Let's look at 8 crystals of three elements. We use SIESTA 5.4.2 with PBEsol to calculate their density, mean nearest-neighbour distance and effective hole mass, and the table sums them up.

| crystal | structure | density (g/cm³) | mean nearest-neighbour distance (Å) | hole mass (mₑ) |
|---|---|---|---|---|
| MgGeAs2 | Pna2_1 | 4.044 | 2.49 | 0.2 |
| MgSnN2 | I-42d | 4.975 | 2.10 | 0.3 |
| Li4ClF3 | Pm-3m | 2.344 | 2.20 | 1.3 |
| TiZnBr6 | R-3 | 4.896 | 2.52 | 0.6 |
| Zr3GeO8 | P2/m | 5.462 | 2.01 | 1.9 |
| VCu3S4 | P-43m | 4.030 | 2.24 | 0.7 |
| NbVO5 | Cm | 4.103 | 1.77 | 2.0 |
| Ga3AsP2 | I-4m2 | 4.496 | 2.39 | 0.2 |

When the effective hole mass goes up, the mean nearest-neighbour distance mostly goes down. Compare TiZnBr6 with Ga3AsP2. With 0.6 mₑ against 0.2 mₑ, TiZnBr6 has the larger effective hole mass, yet its mean nearest-neighbour distance of 2.52 Å comes out larger than the 2.39 Å we find for Ga3AsP2.